The table lists effective electron mass, volume per atom and effective hole mass for 13 crystals that contain zinc. All values were calculated at the r2SCAN+D3(BJ) level with the unnamed code.

```json
[
  {"crystal": "Zn2SiGeSe6 (R3)", "electron mass (mₑ)": 0.1, "volume per atom (Å³)": 21.848, "hole mass (mₑ)": 0.348},
  {"crystal": "Zn3Te2Se (P3m1)", "electron mass (mₑ)": 0.1, "volume per atom (Å³)": 26.124, "hole mass (mₑ)": 0.273},
  {"crystal": "Zn5CdTe5Se (P3m1)", "electron mass (mₑ)": 0.1, "volume per atom (Å³)": 28.109, "hole mass (mₑ)": 0.343},
  {"crystal": "Zn5CdTe5S (P3m1)", "electron mass (mₑ)": 0.2, "volume per atom (Å³)": 27.561, "hole mass (mₑ)": 0.346},
  {"crystal": "Zn2AlAgSe2S2 (Fmm2)", "electron mass (mₑ)": 0.2, "volume per atom (Å³)": 21.604, "hole mass (mₑ)": 0.913},
  {"crystal": "ZnGa2S4 (R-3m)", "electron mass (mₑ)": 0.2, "volume per atom (Å³)": 20.084, "hole mass (mₑ)": 0.866},
  {"crystal": "Zn2AlAgS4 (I-42m)", "electron mass (mₑ)": 0.2, "volume per atom (Å³)": 20.062, "hole mass (mₑ)": 0.700},
  {"crystal": "Zn2AlCuS4 (I-42m)", "electron mass (mₑ)": 0.2, "volume per atom (Å³)": 18.671, "hole mass (mₑ)": 0.762},
  {"crystal": "Zn3GaInO6 (R3m)", "electron mass (mₑ)": 0.2, "volume per atom (Å³)": 11.643, "hole mass (mₑ)": 1.089},
  {"crystal": "Zn2SiO4 (Pbam)", "electron mass (mₑ)": 0.3, "volume per atom (Å³)": 8.993, "hole mass (mₑ)": 1.179},
  {"crystal": "ZnSnO2 (P2_1/m)", "electron mass (mₑ)": 0.4, "volume per atom (Å³)": 14.720, "hole mass (mₑ)": 1.316},
  {"crystal": "MgZnSn2O4 (P4/nmm)", "electron mass (mₑ)": 0.4, "volume per atom (Å³)": 14.425, "hole mass (mₑ)": 0.677},
  {"crystal": "ZnP2 (Pna2_1)", "electron mass (mₑ)": 0.5, "volume per atom (Å³)": 19.324, "hole mass (mₑ)": 0.405}
]
```

Among the crystals listed, volume per atom is largest for Zn5CdTe5Se and smallest for Zn2SiO4, with 28.109 Å³ and 8.993 Å³ respectively. In most cases, the larger the effective hole mass, the smaller the volume per atom. Zn2AlAgSe2S2 and MgZnSn2O4 do not follow this tendency. The effective hole mass of Zn2AlAgSe2S2 is larger (0.913 mₑ vs. 0.677 mₑ), yet its volume per atom is larger than that of MgZnSn2O4 (21.604 Å³ vs. 14.425 Å³). The tendency also fails for ZnGa2S4 relative to ZnP2. With effective hole mass values of 0.866 mₑ and 0.405 mₑ, ZnGa2S4 has the larger effective hole mass, whereas its volume per atom of 20.084 Å³ is larger than the value of 19.324 Å³ for ZnP2. Mean volume per atom: 12.445 Å³ for the 4 crystals that contain oxygen, 22.599 Å³ for the rest.